The following table contains the minimum direct gaps of 12 crystals of three elements. These values were obtained by calculation with rSCAN, run in Quantum ESPRESSO 7.5. The crystal structures had been relaxed with PBE before these calculations were made. The mean atomic mass given in the table was not a result of the calculations but followed from the chemical formula.

```
crystal	structure	minimum direct gap (eV)	mean atomic mass (u)
Cs2RbF3	I4/mmm	5.9	68.05
ZrHf3O8	Amm2	4.7	62.89
Zr3HfO8	I-42m	4.7	48.35
ZrHfO4	Pc	4.6	55.62
Zr3TiO8	I-42m	4.0	37.46
BaZrO3	cubic perovskite	4.0	55.31
La2Ti2O7	Fd-3m	3.4	44.14
TaNbO5	Pm	2.8	50.55
MgZnO2	P3m1	2.2	30.42
LiCuCl2	P3m1	1.9	35.35
ZrMoO5	Pm	1.5	38.17
WMoO6	P4mm	0.3	46.97
```

The table showed a tendency for the minimum direct gap to be larger in crystals where the mean atomic mass was higher. Compared with Zr3TiO8, WMoO6 had a higher mean atomic mass, 46.97 u against 37.46 u, and yet a smaller minimum direct gap, 0.3 eV against 4.0 eV, contrary to the tendency. A further exception was BaZrO3: its mean atomic mass of 55.31 u was higher than that of Zr3HfO8 (48.35 u), yet its minimum direct gap (4.0 eV) was smaller than the 4.7 eV found for Zr3HfO8. No crystal in the table exceeded Cs2RbF3 in minimum direct gap (5.9 eV), and none fell below WMoO6 (0.3 eV).